Single layers compared by effective electron mass, effective hole mass and minimum direct gap

Listed here are 19 single layers together with their effective electron mass, effective hole mass and minimum direct gap, each obtained from an r2SCAN calculation in VASP.

```
crystal       electron mass (mₑ)  hole mass (mₑ)  minimum direct gap (eV)
CdSn3O4                      2.5             4.0                    1.725
PH6CF                        0.8             3.0                    5.219
PtO2                         1.4             2.8                    2.514
AlN                          0.5             1.5                    4.167
CaH2O2                       0.8             1.4                    4.453
Ge2Bi2Se5                    0.1             1.0                    0.960
CdSnTe2                      0.3             0.8                    1.517
ScBiSb2Te6                   0.3             0.8                    1.298
InGe2SbS5                    0.3             0.7                    0.967
InI3                         1.3             0.7                    2.318
CdSnS2                       0.4             0.6                    2.410
Mg2IBr3                      0.3             0.6                    4.229
W2TeSe3                      0.4             0.4                    1.499
Pb3BiSb5Te12                 0.1             0.3                    1.252
ZrHfSn2Se8                   0.6             0.3                    1.348
Sn2PNCl2                     0.2             0.3                    0.988
ZrSe2                        0.4             0.2                    1.457
ZnSnTe2                      0.3             0.2                    1.451
Sn2SbPCl2                    0.1             0.2                    1.102
```

- No crystal here exceeds PH6CF in minimum direct gap, and none falls below Ge2Bi2Se5, whose value of 0.960 eV compares with 5.219 eV for PH6CF.
- Sorting the table by minimum direct gap shows the effective electron mass changing in the same direction in most cases, if not in all.
- Compare Mg2IBr3 with ZrHfSn2Se8. The former has the larger minimum direct gap, 4.229 eV against 1.348 eV, but its effective electron mass is smaller, 0.3 mₑ against 0.6 mₑ.
- Taking only the 4 crystals that contain antimony, the minimum direct gap averages 1.155 eV, whereas the others average 2.417 eV.